### Crystals that contain oxygen: minimum direct gap, volume per atom and density

In this example, 10 crystals that contain oxygen are compared. Their minimum direct gap, volume per atom and density were calculated with SCAN+rVV10, using VASP. The mean atomic mass is not calculated in the same way as the other columns. It is obtained from the formula alone.

| crystal | structure | minimum direct gap (eV) | volume per atom (Å³) | density (g/cm³) | mean atomic mass (u) |
|---|---|---|---|---|---|
| MgO | CsCl type | 4.584 | 8.87 | 3.77 | 20.15 |
| Mg2TiGeO6 | C2/m | 2.844 | 9.32 | 4.73 | 26.51 |
| YAl3O6 | R3 | 5.858 | 9.50 | 4.65 | 26.58 |
| HfSiO4 | I4_1/amd | 6.409 | 10.55 | 7.10 | 45.10 |
| HfO2 | P4_2/nmc | 5.335 | 10.82 | 10.77 | 70.16 |
| Cu2O | Pn-3m | 0.813 | 12.68 | 6.25 | 47.70 |
| KNbO3 | P4mm | 2.885 | 12.82 | 4.66 | 36.00 |
| In2Ge2O7 | C2/m | 2.632 | 12.89 | 5.70 | 44.26 |
| BaBiO3 | R-3 | 1.209 | 16.46 | 7.96 | 78.86 |
| Ba4SrO5 | I4/m | 2.432 | 20.19 | 5.90 | 71.69 |

In general, the mean atomic mass tends to be higher where the volume per atom is larger. This is a tendency, not a strict rule. The trend does not hold everywhere. Compared with HfO2, In2Ge2O7 has a larger volume per atom (12.89 Å³ against 10.82 Å³), but its mean atomic mass is lower (44.26 u against 70.16 u). The volume per atom ranges from 8.87 Å³ for MgO to 20.19 Å³ for Ba4SrO5.